## Computed density, lattice parameter a and maximum zone-centre phonon frequency without LO shift of selected crystals with the rock-salt structure

The table below lists the density, lattice parameter a and maximum zone-centre phonon frequency without LO shift of 10 crystals with the rock-salt structure, calculated with LDA in SIESTA. The mean atomic mass is taken from the formula of each crystal, not from the calculations.

| crystal | density (g/cm³) | a (Å) | max. phonon at Γ, no LO shift (cm⁻¹) | mean atomic mass (u) |
|---|---|---|---|---|
| LiH | 0.862 | 3.942 | 666.4 | 4.0 |
| YS | 5.040 | 5.422 | 310.3 | 60.5 |
| SnP | 5.952 | 5.507 | 138.2 | 74.8 |
| InP | 5.981 | 5.450 | 174.9 | 72.9 |
| SnTe | 6.638 | 6.272 | 39.0 | 123.2 |
| SnAs | 6.897 | 5.713 | 95.2 | 96.8 |
| InAs | 7.024 | 5.640 | 125.3 | 94.9 |
| CdO | 8.483 | 4.650 | 288.7 | 64.2 |
| BiTe | 8.574 | 6.389 | 107.0 | 168.3 |
| InBi | 9.186 | 6.163 | 101.4 | 161.9 |

Where the lattice parameter a is larger, the mean atomic mass is mostly higher as well. Not every pair follows the pattern. For YS and CdO, the lattice parameters a are 5.422 Å and 4.650 Å, so YS has the larger lattice parameter a, yet the mean atomic masses are 60.5 u and 64.2 u, and the mean atomic mass of YS is the lower one. The lattice parameter a is largest for BiTe and smallest for LiH, with values of 6.389 Å and 3.942 Å.